## Calculated band gap, mean nearest-neighbour distance and formation energy of crystals that contain aluminium

Listed here are the band gap, mean nearest-neighbour distance and formation energy of 17 crystals that contain aluminium, as obtained from SCAN calculations run in GPAW 26.7.0. One column, the mean atomic mass, comes from the formula rather than from the calculations.

```
crystal        structure  mean atomic mass (u)  band gap (eV)  mean nearest-neighbour distance (Å)  formation energy (eV/atom)
MgAl             WC type                  25.6           0.00                               2.9830                        0.04
MgAl                R-3m                  25.6           0.00                               2.9599                        0.02
Al4CuMo           I4/mmm                  44.6           0.00                               2.5716                       -0.24
AlPt           CsCl type                 111.0           0.00                               2.6294                       -1.18
TiAl4Cu           I4/mmm                  36.6           0.00                               2.6287                       -0.05
Al4CuW            I4/mmm                  59.2           0.00                               2.5731                       -0.15
Al2Pt       antifluorite                  83.0           0.00                               2.5409                       -1.17
Al3Ni2             P-3m1                  39.7           0.00                               2.4137                       -0.71
Al2CuPt             P3m1                  78.1           0.00                               2.5079                       -0.35
AlGa           CsCl type                  48.4           0.00                               2.7971                        0.06
AlAuSe2            I-42d                  95.5           0.47                               2.4523                       -0.54
Al2CuAuSe4           I-4                  78.8           0.97                               2.4263                       -0.63
AlB3P4             P-43m                  22.9           1.27                               2.0554                       -0.29
AlGa2BP4           P-42m                  37.6           1.35                               2.1669                       -0.39
AlCuSe2            I-42d                  62.1           1.46                               2.4050                       -0.72
Al2GaInP4             Cm                  45.3           1.79                               2.3798                       -0.57
AlGa3P4            P-43m                  45.0           1.91                               2.3664                       -0.53
```

There is a tendency for the band gap to be smaller when the mean nearest-neighbour distance is larger. One exception is Al2GaInP4. Its mean nearest-neighbour distance is larger than that of AlB3P4 (2.3798 Å against 2.0554 Å), and still its band gap, at 1.79 eV, is larger than that of AlB3P4, at 1.27 eV. The largest mean nearest-neighbour distance in the table belongs to MgAl (WC type), at 2.9830 Å. The smallest belongs to AlB3P4, at 2.0554 Å. Compare Al3Ni2 and Al2GaInP4. Their mean nearest-neighbour distance is close (2.4137 Å against 2.3798 Å), their band gap is not (0.00 eV against 1.79 eV).